We ran PBEsol calculations in VASP for 6 crystals that contain zinc. The table shows the resulting formation energy, density and effective hole mass.

```
crystal	structure	formation energy (eV/atom)	density (g/cm³)	hole mass (mₑ)
ZnBeCdTe3	Cc	-0.3529	5.697	0.2
SrZnTeSe	R3m	-0.9711	5.619	0.4
ZnGaInSe4	I-4	-0.5866	5.394	0.2
Zn3Ga3SbAs2S3	Cm	-0.4642	4.862	0.1
Mg6ZnO7	I4/mmm	-2.6204	4.080	0.8
Mg2Zn2SeS3	R3m	-1.0642	3.400	0.4
```

Zn3Ga3SbAs2S3 has the smallest effective hole mass of all entries. Mg6ZnO7 has the largest effective hole mass. Crystals with a larger effective hole mass tend to have a lower formation energy. Take ZnBeCdTe3 and Zn3Ga3SbAs2S3. The effective hole mass of ZnBeCdTe3 is larger (0.2 mₑ vs. 0.1 mₑ), but its formation energy is higher (−0.3529 eV/atom vs. −0.4642 eV/atom). This goes against the trend.

Keep in mind that some of these crystals exist only on paper. Calculations like these cannot tell whether all of them can be made.